# Calculated effective electron mass and band gap of crystals of space group R32 that contain oxygen

This table holds calculated effective electron mass and band gap for 10 crystals of space group R32 that contain oxygen, obtained with PBEsol in VASP.

| crystal | electron mass (mₑ) | band gap (eV) |
|---|---|---|
| LaScO3 | 0.904 | 3.7 |
| LaLuSc2O6 | 0.660 | 3.7 |
| SrTiIn2O6 | 1.060 | 1.8 |
| AlGa3O6 | 0.271 | 3.3 |
| Na2TaNO6 | 1.996 | 1.2 |
| Ce2CdHgO6 | 2.329 | 2.0 |
| RbBe2BO3F2 | 0.545 | 6.1 |
| KBe2BO3F2 | 0.584 | 6.2 |
| SrHfAl2O6 | 0.636 | 3.7 |
| CsBe2BO3F2 | 0.503 | 6.1 |

On the whole, the effective electron mass fell as the band gap rose, though not in every case. This did not hold for KBe2BO3F2 and AlGa3O6. KBe2BO3F2 had a larger band gap (6.2 eV, against 3.3 eV for AlGa3O6), and yet its effective electron mass was larger: 0.584 mₑ against 0.271 mₑ. For KBe2BO3F2 0.584 mₑ, RbBe2BO3F2 0.545 mₑ, CsBe2BO3F2 0.503 mₑ, the effective electron mass went down with each step down the group. Calculated with PBEsol, band gaps are usually somewhat smaller than in measurements.